## Density and volume per atom of crystals that contain selenium from calculation

Using LAMMPS 22 Jul 2025 with Stillinger-Weber, the density and volume per atom were calculated for 10 crystals that contain selenium, and the table below presents them side by side. The column for mean atomic mass stands apart from the rest, because it is determined by the formula rather than obtained from the calculations.

```json
[
  {"crystal": "Hg5TeSe3S", "structure": "Imm2", "density (g/cm³)": 8.1, "volume per atom (Å³)": 28.5, "mean atomic mass (u)": 139.95},
  {"crystal": "Zn3Hg3Te5Se", "structure": "P3m1", "density (g/cm³)": 7.0, "volume per atom (Å³)": 29.8, "mean atomic mass (u)": 126.24},
  {"crystal": "ZnCd8Hg3Se10S2", "structure": "P1", "density (g/cm³)": 6.2, "volume per atom (Å³)": 26.9, "mean atomic mass (u)": 100.84},
  {"crystal": "ZnCd3Se4", "structure": "Amm2", "density (g/cm³)": 5.7, "volume per atom (Å³)": 26.4, "mean atomic mass (u)": 89.81},
  {"crystal": "Cd4Se3S", "structure": "Cm", "density (g/cm³)": 5.5, "volume per atom (Å³)": 26.9, "mean atomic mass (u)": 89.83},
  {"crystal": "Zn2TeSe", "structure": "Pmc2_1", "density (g/cm³)": 5.5, "volume per atom (Å³)": 25.6, "mean atomic mass (u)": 84.33},
  {"crystal": "Cd3SeS2", "structure": "Cm", "density (g/cm³)": 5.2, "volume per atom (Å³)": 25.8, "mean atomic mass (u)": 80.05},
  {"crystal": "Zn2CdSeS2", "structure": "Cmc2_1", "density (g/cm³)": 4.8, "volume per atom (Å³)": 22.5, "mean atomic mass (u)": 64.38},
  {"crystal": "Zn2SeS", "structure": "Pmc2_1", "density (g/cm³)": 4.7, "volume per atom (Å³)": 21.5, "mean atomic mass (u)": 60.45},
  {"crystal": "Zn3SeS2", "structure": "R3", "density (g/cm³)": 4.5, "volume per atom (Å³)": 21.0, "mean atomic mass (u)": 56.54}
]
```

If we order the crystals by volume per atom, we see that those with a larger volume per atom mostly also have a higher mean atomic mass, though not in every case. A counterexample is provided by Zn3Hg3Te5Se, whose volume per atom of 29.8 Å³ is larger than the 28.5 Å³ of Hg5TeSe3S, while its mean atomic mass (126.24 u) is nevertheless lower than the 139.95 u of Hg5TeSe3S.

Zn3Hg3Te5Se stands out with a volume per atom of 29.8 Å³, the largest in the table, while the volume per atom of Zn3SeS2, at 21.0 Å³, is the smallest. Grouping the table in two, the 3 crystals that contain mercury reach a mean volume per atom of 28.4 Å³, and the other crystals one of 24.2 Å³.